For 16 point defects in crystals that contain indium the calculated change in volume per atom and distance to the site's neighbours are given below. The calculations used PBEsol and were run in VASP.

```
crystal     crystal structure                      defect  change in volume (%)  mean distance to neighbours (Å)
InSb                 wurtzite  Zn-doped, cell of 36 atoms                -1.882                           2.6392
Al2Ga3InN6               P3m1   C-doped, cell of 36 atoms                 0.264                           2.0052
Sc2AlInN4               I-4m2  Cd-doped, cell of 32 atoms                 0.859                           2.3690
Mg2In                   P-62m                    16.7% Au                -4.144                           3.0320
InN                  wurtzite                      25% Cd                 0.894                           2.2035
In3SbAsP                   Pm                    8.33% Cd                -0.574                           2.6217
InAlSb2                    Cm                      25% Hf                 0.283                           2.7820
La3In8Pb                 Pmmm                    6.25% Cd                -0.239                           3.3144
Al3In2AsP4               Imm2                      25% Si                 1.992                           2.5597
In2Pt            antifluorite                      25% Mg                -1.633                           2.7456
Sc2GaIn2N5                R3m                       20% C                 2.266                           2.3213
Ga3In2As5                 R3m                    6.67% Bi                 2.203                           2.7488
In2O3                    Pbcn                    6.25% Ga                -1.547                           2.0615
In4SbAs3                P-43m                    6.25% Cd                -0.309                           2.6643
In4As3P                  Amm2                      25% Pb                 5.683                           2.7473
Ga3In2As4P              I-4m2                      25% Se                 3.736                           2.6342
```

There is no clear link between change in volume per atom and distance to the site's neighbours in this set. Averaged over the 4 crystals that contain phosphorus, the change in volume per atom is 2.709 %. For the rest it is -0.249 %. The largest change in volume per atom in the table belongs to In4As3P with 25% Pb (5.683 %), the smallest to Mg2In with 16.7% Au (-4.144 %).